## Crystals that contain rhodium compared by Young's modulus, transverse speed of sound, c-axis product of resistivity and mean free path and longitudinal speed of sound

The table covers 10 crystals that contain rhodium. Each row gives Young's modulus, transverse speed of sound, c-axis product of resistivity and mean free path and longitudinal speed of sound as calculated with PBE, using VASP.

```
crystal            Young's modulus (GPa)  transverse speed of sound (km/s)  c-axis product of resistivity and mean free path (×10⁻¹⁶ Ω m²)  longitudinal speed of sound (km/s)
Al3Ni2Rh (P-3m1)                     137                             2.766                                                           7.569                               5.999
Al2CuRh (P4/mmm)                     171                             3.099                                                           7.741                               5.926
Al2NiRh (P4/mmm)                     204                             3.346                                                          10.131                               6.332
Al3Ni2Rh (P4/mmm)                    208                             3.485                                                           9.850                               6.477
AlRh (CsCl type)                     238                             3.386                                                          17.153                               6.318
Al2RhIr (P4/mmm)                     250                             3.002                                                          20.708                               5.663
Al3Rh2Ir (P-3m1)                     256                             3.182                                                          17.197                               5.899
Al3CoRh2 (P-3m1)                     257                             3.694                                                          17.235                               6.621
Al3RhIr2 (P4/mmm)                    277                             3.056                                                          24.528                               5.606
Al3Rh2Ru (P-3m1)                     295                             3.836                                                          18.220                               6.697
```

- As a rule, though not a strict one, a crystal with a larger c-axis product of resistivity and mean free path also has a higher Young's modulus.
- Al2RhIr and Al3CoRh2 go against this: Al2RhIr has the larger c-axis product of resistivity and mean free path (20.708 ×10⁻¹⁶ Ω m² against 17.235 ×10⁻¹⁶ Ω m²), yet its Young's modulus is lower, 250 GPa against 257 GPa.
- Al3RhIr2 has the largest c-axis product of resistivity and mean free path in the table, 24.528 ×10⁻¹⁶ Ω m², and Al3Ni2Rh (P-3m1) the smallest, 7.569 ×10⁻¹⁶ Ω m².